For this exercise we take 10 single layers that contain selenium and tabulate their effective electron mass and minimum direct gap, values that were calculated with PBEsol using VASP.

| crystal | electron mass (mₑ) | minimum direct gap (eV) |
|---|---|---|
| Ge5SnSe3O3 | 1.53 | 1.717 |
| W2Se3O | 0.76 | 1.960 |
| Mo3Se2S4 | 0.50 | 1.737 |
| Zr3HfSe6S2 | 0.29 | 0.358 |
| AlGaIn2Te2Se2 | 0.18 | 1.175 |
| InBi2SbSe6 | 0.16 | 1.152 |
| Ge5SnTe3Se3 | 0.11 | 0.717 |
| Bi4Sb2Se9 | 0.11 | 0.754 |
| Sb2TeSe2 | 0.11 | 0.932 |
| AgBiSb2Se6 | 0.10 | 0.485 |

Of all the crystals in the table, Ge5SnSe3O3 has the largest effective electron mass, 1.53 mₑ, and AgBiSb2Se6 the smallest, 0.10 mₑ. If we order the crystals by minimum direct gap, the effective electron mass mostly increases along the list, so a larger minimum direct gap tends to come with a larger effective electron mass.

A case that runs against it is Sb2TeSe2, whose minimum direct gap of 0.932 eV exceeds the 0.358 eV of Zr3HfSe6S2, while its effective electron mass of 0.11 mₑ is smaller than the value for Zr3HfSe6S2, 0.29 mₑ. Although the minimum direct gap of Ge5SnSe3O3 (1.717 eV) is close to that of Mo3Se2S4 (1.737 eV), the two crystals differ clearly in effective electron mass, with 1.53 mₑ and 0.50 mₑ.